## The formation energy, minimum direct gap and effective hole mass of crystals that contain silicon as calculated

This table holds calculated formation energy, minimum direct gap and effective hole mass for 10 crystals that contain silicon. I ran the calculations in GPAW 26.7.0 at the PBE level. I did not calculate the mean atomic mass. It follows directly from the formula of each crystal.

| crystal | structure | formation energy (eV/atom) | mean atomic mass (u) | minimum direct gap (eV) | hole mass (mₑ) |
|---|---|---|---|---|---|
| Si5Sn3 | P-43m | 0.141 | 62 | 0.66 | 0.1 |
| SiSnC2 | P-4m2 | 0.353 | 43 | 2.01 | 0.4 |
| Ge2SiN4 | R3m | -0.192 | 33 | 1.91 | 0.7 |
| Ti2Pt2SiGe | P-4m2 | -0.890 | 98 | 0.87 | 0.7 |
| HfTiSi2N4O2 | P1 | -1.669 | 37 | 2.48 | 1.4 |
| Zn4SiGeO8 | P3m1 | -1.633 | 35 | 1.76 | 1.4 |
| SiGeO4 | P-3m1 | -2.007 | 27 | 3.65 | 1.9 |
| Si2GeSnO8 | R3m | -1.968 | 31 | 3.02 | 2.5 |
| LuYSi2O7 | C2 | -3.163 | 39 | 4.78 | 2.6 |
| HfSiO4 | Pmc2_1 | -2.961 | 45 | 5.09 | 3.3 |

The formation energy and the effective hole mass tend to move in opposite directions, with some exceptions. The tendency does not hold for SiSnC2 and Si5Sn3. The formation energy of SiSnC2 is higher (0.353 eV/atom against 0.141 eV/atom), but its effective hole mass (0.4 mₑ) is larger than that of Si5Sn3 (0.1 mₑ). No crystal here has an effective hole mass above that of HfSiO4 (3.3 mₑ) or below that of Si5Sn3 (0.1 mₑ).